# Transverse speed of sound, elastic constant C11 and elastic constant C12 of crystals of two elements

I ran optB86b-vdW calculations in VASP for 9 crystals of two elements. The table gives their transverse speed of sound, elastic constant C11 and elastic constant C12.

```json
[
  {"crystal": "TaC", "structure": "zinc blende", "transverse speed of sound (km/s)": 2.641, "C11 (GPa)": 328.93, "C12 (GPa)": 182},
  {"crystal": "TaC", "structure": "rock salt", "transverse speed of sound (km/s)": 3.937, "C11 (GPa)": 748.49, "C12 (GPa)": 128},
  {"crystal": "Rh2As", "structure": "antifluorite", "transverse speed of sound (km/s)": 2.717, "C11 (GPa)": 363.82, "C12 (GPa)": 125},
  {"crystal": "ThSn3", "structure": "Cu3Au type", "transverse speed of sound (km/s)": 1.881, "C11 (GPa)": 101.16, "C12 (GPa)": 60},
  {"crystal": "CaPd", "structure": "CsCl type", "transverse speed of sound (km/s)": 1.975, "C11 (GPa)": 80.99, "C12 (GPa)": 52},
  {"crystal": "InAs", "structure": "zinc blende", "transverse speed of sound (km/s)": 2.123, "C11 (GPa)": 72.43, "C12 (GPa)": 41},
  {"crystal": "AlSb", "structure": "zinc blende", "transverse speed of sound (km/s)": 2.617, "C11 (GPa)": 77.96, "C12 (GPa)": 39},
  {"crystal": "GaSb", "structure": "zinc blende", "transverse speed of sound (km/s)": 2.301, "C11 (GPa)": 75.11, "C12 (GPa)": 35},
  {"crystal": "InSb", "structure": "zinc blende", "transverse speed of sound (km/s)": 1.841, "C11 (GPa)": 56.12, "C12 (GPa)": 31}
]
```

Crystals with a higher transverse speed of sound mostly have a higher elastic constant C11 as well. It is a tendency, not a strict rule. Compare GaSb with ThSn3. GaSb has the higher transverse speed of sound of the two, 2.301 km/s against 1.881 km/s. Its elastic constant C11 is still lower, 75.11 GPa against 101.16 GPa. In the series AlSb 2.617 km/s, GaSb 2.301 km/s, InSb 1.841 km/s, one element moves down its group. Each step lowers the transverse speed of sound.